Elastic constant C11, volume per atom and Young's modulus for a set of crystals of space group Fm-3m

For 16 crystals of space group Fm-3m, the elastic constant C11, volume per atom and Young's modulus given here were calculated with PET-OMat-S, using UPET.

```
crystal     C11 (GPa)  volume per atom (Å³)  Young's modulus (GPa)
CaAl2GeO6         232                10.523                 136.03
MnZn6O8           203                10.709                 147.92
Co7Pt             246                11.610                 239.07
Mn3Al             198                11.940                 205.63
CaRu2GeO6         238                11.977                 115.08
AlCu3             141                12.386                 109.71
Fe3Pd             188                12.941                 123.68
VMoCl2F6          170                14.201                  46.82
CoPt7             277                15.167                 172.64
CuPt7             265                15.174                 152.03
Cu6Br3N            74                17.479                  16.59
Cs2NaInF6          50                18.618                  43.37
InAg6Sn            82                19.208                  39.12
Cs2NaBiF6          50                20.340                  39.94
Ca6SnBiN2         105                23.644                 101.17
Rb2CuPbBr6         33                33.973                  20.56
```

The elastic constant C11 and the Young's modulus tend to rise together: a higher elastic constant C11 usually comes with a higher Young's modulus. CaRu2GeO6 goes against this trend. Its elastic constant C11 is higher than that of Mn3Al, 238 GPa against 198 GPa. Yet its Young's modulus is lower, 115.08 GPa against 205.63 GPa. CoPt7 and Co7Pt form a further exception. The elastic constant C11 of CoPt7 is higher (277 GPa versus 246 GPa), while its Young's modulus (172.64 GPa) is lower than that of Co7Pt (239.07 GPa). The 3 crystals that contain platinum have a mean Young's modulus of 187.91 GPa, and the others one of 88.12 GPa. Of all entries, Cu6Br3N has the lowest Young's modulus at 16.59 GPa, and Co7Pt the highest at 239.07 GPa.